Each of the 8 crystals that contain nitrogen in the table was calculated with LDA using Quantum ESPRESSO, and the columns give their minimum direct gap and effective electron mass. Before these calculations, the structures were relaxed with a different method, PBEsol.

| crystal | minimum direct gap (eV) | electron mass (mₑ) |
|---|---|---|
| Hf2SiN4 (Cc) | 2.4 | 1.31 |
| SrCN2 (R-3m) | 3.9 | 0.58 |
| YScGaN3 (Imm2) | 1.5 | 0.34 |
| AlIn3N4 (P-43m) | 0.6 | 0.08 |
| SrMg2N2 (P4mm) | 1.4 | 0.23 |
| TiSi2N4 (R3m) | 1.5 | 0.77 |
| ZrSi2N4 (R3m) | 2.2 | 0.79 |
| ScAlInN3 (P3m1) | 2.1 | 0.52 |

On the whole, the minimum direct gap is larger where the effective electron mass is larger. ZrSi2N4 and SrCN2 show that the rule can fail. The effective electron mass is larger for ZrSi2N4 (0.79 mₑ) than for SrCN2 (0.58 mₑ), whereas the minimum direct gap is smaller for ZrSi2N4 (2.2 eV) than for SrCN2 (3.9 eV). The largest effective electron mass in the table belongs to Hf2SiN4 (1.31 mₑ), the smallest to AlIn3N4 (0.08 mₑ).